# Longitudinal speed of sound and Debye temperature across a set of crystals that contain silicon

This table collects calculated values for 17 crystals that contain silicon. The properties shown are longitudinal speed of sound and Debye temperature, and every value comes from MACE-MPA-0+D3(BJ) calculations in MACE.

```
crystal,structure,longitudinal speed of sound (km/s),elastic Debye temperature (K)
TiSiO4,Pmmm,10.21,931.58
SiGeO4,F-43m,8.83,525.27
TiSiC2,P3m1,8.77,648.07
Si2GeSnO8,Pmmm,8.73,781.55
SiGe2SnO8,Pm,8.20,726.51
MgSiP2O8,Amm2,7.53,711.55
GaSiO3,P-31m,7.46,581.03
Be2SiGeAs2P2,P1,6.45,453.88
ZnCdSiO4,Pmma,6.43,469.20
Zr3Hf3Si2O16,C2,6.12,352.39
Be2SiGeAs3P,P1,6.05,417.08
Sr3Si6N2O12,P-3,5.89,468.37
CuSiAsS,R3m,5.37,337.74
Si4GeSnO12,C2,5.01,431.90
SiSn2PbO8,C2,4.81,303.35
SiGe2PbN4O2,P1,4.54,350.19
Au2HgSiTe4,I-42m,2.81,114.71
```

Among these crystals, the longitudinal speed of sound is highest for TiSiO4, where it reaches 10.21 km/s. It is lowest for Au2HgSiTe4, at 2.81 km/s. There is a tendency in the table: where the Debye temperature is higher, the longitudinal speed of sound is usually higher as well. It is a tendency, not a strict law, so some crystals may not follow it. One exception is given by SiGe2SnO8 and SiGeO4, with values of Debye temperature of 726.51 K and 525.27 K and values of longitudinal speed of sound of 8.20 km/s and 8.83 km/s. Here the crystal with the higher Debye temperature, SiGe2SnO8, has the lower longitudinal speed of sound.